**Results for crystals that contain oxygen: effective electron mass, volume per atom and band gap**

Calculations with PBEsol, carried out in VASP 6.6.1, provide the effective electron mass, volume per atom and band gap of the 8 crystals that contain oxygen listed below.

```
crystal,electron mass (mₑ),volume per atom (Å³),band gap (eV)
Al2O3 (P3_121),0.401,12.228,3.558
ScAl3O6 (Pm),0.506,14.607,3.270
Rb2PbSeSO6 (R-3m),0.469,18.190,3.091
HfSi2SnO8 (Cmmm),0.381,10.029,2.780
Sr2MgSn2O7 (P-42_1m),0.382,16.503,2.277
Zr3PbO8 (Cmmm),0.469,13.098,1.460
K2O (rutile),0.368,25.403,0.676
TaInGe2O6 (P4/mmm),0.263,13.140,0.670
```

A tendency is apparent: where the effective electron mass is larger, the band gap is usually larger as well. The tendency is not followed by Zr3PbO8 and HfSi2SnO8. Here Zr3PbO8 has the larger effective electron mass, 0.469 mₑ compared with 0.381 mₑ, while its band gap of 1.460 eV is smaller than the value of 2.780 eV for HfSi2SnO8. At 3.558 eV, the band gap of Al2O3 is the largest in this set. That of TaInGe2O6, at 0.670 eV, is the smallest.